The table below lists the ionisation energy, band gap and electron affinity of 12 films with (11-20) faces, as calculated with HSE06@PBE in GPAW. The structures used here were obtained beforehand by relaxation with PBE.

```
crystal,crystal structure,film,ionisation energy (eV),band gap (eV),electron affinity (eV)
MgSiN2(11-20),R3m,6.2 Å,5.89,2.94,2.950
CdTe(11-20),wurtzite,4.7 Å,6.04,2.88,3.165
Al2GaSb3(11-20),P3m1,8.8 Å,5.06,1.28,3.780
Al2CO(11-20),P-6m2,10.4 Å,5.88,3.32,2.560
SiGe(11-20),P3m1,"4.0 Å, H-capped",5.44,2.75,2.689
AlBN2(11-20),R3m,8.6 Å,5.98,3.82,2.160
Al2O3(11-20),R3m,9.1 Å,8.04,4.98,3.064
GaBPN(11-20),R3m,4.8 Å,5.82,1.37,4.453
MgZnSeS(11-20),P3m1,4.1 Å,7.05,4.04,3.007
GaAlN2(11-20),R3m,4.7 Å,6.23,2.50,3.729
AlGaInP3(11-20),P3m1,8.0 Å,5.91,2.09,3.817
MgO(11-20),P6_3/mmc,8.8 Å,6.59,4.55,2.038
```

A larger band gap tends to go with a higher ionisation energy in this table. This does not hold for Al2CO(11-20) and GaAlN2(11-20). The band gap of Al2CO(11-20) is larger (3.32 eV against 2.50 eV), but its ionisation energy is lower (5.88 eV against 6.23 eV). A mean ionisation energy of 6.84 eV is found for the 3 crystals that contain oxygen, compared with 5.94 eV for the rest. The highest ionisation energy in the table is found for Al2O3(11-20) (8.04 eV), the lowest for Al2GaSb3(11-20) (5.06 eV).